We report the Debye temperature, longitudinal speed of sound and Young's modulus of 15 crystals that contain molybdenum. Every value results from a calculation with LDA in GPAW 26.7.0.

```json
[
  {"crystal": "WMoPb2O8", "structure": "I-4", "elastic Debye temperature (K)": 256.7, "longitudinal speed of sound (km/s)": 3.87, "Young's modulus (GPa)": 75.00},
  {"crystal": "CaMoS4", "structure": "I4_1/a", "elastic Debye temperature (K)": 246.1, "longitudinal speed of sound (km/s)": 4.56, "Young's modulus (GPa)": 38.36},
  {"crystal": "TiTaMo2", "structure": "Heusler", "elastic Debye temperature (K)": 288.0, "longitudinal speed of sound (km/s)": 5.09, "Young's modulus (GPa)": 143.11},
  {"crystal": "TaMo", "structure": "CsCl type", "elastic Debye temperature (K)": 338.6, "longitudinal speed of sound (km/s)": 5.15, "Young's modulus (GPa)": 250.85},
  {"crystal": "TaW2Mo", "structure": "F-43m", "elastic Debye temperature (K)": 369.9, "longitudinal speed of sound (km/s)": 5.26, "Young's modulus (GPa)": 345.36},
  {"crystal": "TaRuWMo", "structure": "F-43m", "elastic Debye temperature (K)": 379.4, "longitudinal speed of sound (km/s)": 5.47, "Young's modulus (GPa)": 322.80},
  {"crystal": "Nb2WMo", "structure": "P2/m", "elastic Debye temperature (K)": 360.3, "longitudinal speed of sound (km/s)": 5.53, "Young's modulus (GPa)": 239.22},
  {"crystal": "W2Mo", "structure": "I4/mmm", "elastic Debye temperature (K)": 398.2, "longitudinal speed of sound (km/s)": 5.55, "Young's modulus (GPa)": 385.79},
  {"crystal": "WMo", "structure": "CsCl type", "elastic Debye temperature (K)": 415.6, "longitudinal speed of sound (km/s)": 5.77, "Young's modulus (GPa)": 380.88},
  {"crystal": "AgMo3", "structure": "Cu3Au type", "elastic Debye temperature (K)": 416.5, "longitudinal speed of sound (km/s)": 6.01, "Young's modulus (GPa)": 274.65},
  {"crystal": "NbMo", "structure": "CsCl type", "elastic Debye temperature (K)": 401.8, "longitudinal speed of sound (km/s)": 6.07, "Young's modulus (GPa)": 240.77},
  {"crystal": "NbMo3", "structure": "P4/mmm", "elastic Debye temperature (K)": 448.5, "longitudinal speed of sound (km/s)": 6.40, "Young's modulus (GPa)": 301.87},
  {"crystal": "Mo6SiGe", "structure": "Pm-3", "elastic Debye temperature (K)": 509.3, "longitudinal speed of sound (km/s)": 6.79, "Young's modulus (GPa)": 350.20},
  {"crystal": "TaMoC2", "structure": "P-3m1", "elastic Debye temperature (K)": 632.8, "longitudinal speed of sound (km/s)": 7.30, "Young's modulus (GPa)": 520.62},
  {"crystal": "MoSiGe", "structure": "I4mm", "elastic Debye temperature (K)": 627.8, "longitudinal speed of sound (km/s)": 7.36, "Young's modulus (GPa)": 386.64}
]
```

With 632.8 K, TaMoC2 reaches the highest Debye temperature of the set. CaMoS4 marks the other end with 246.1 K. A higher Debye temperature mostly goes with a higher longitudinal speed of sound in this set. Compared with CaMoS4, WMoPb2O8 has a higher Debye temperature (256.7 K against 246.1 K), yet a lower longitudinal speed of sound (3.87 km/s against 4.56 km/s), contrary to the trend.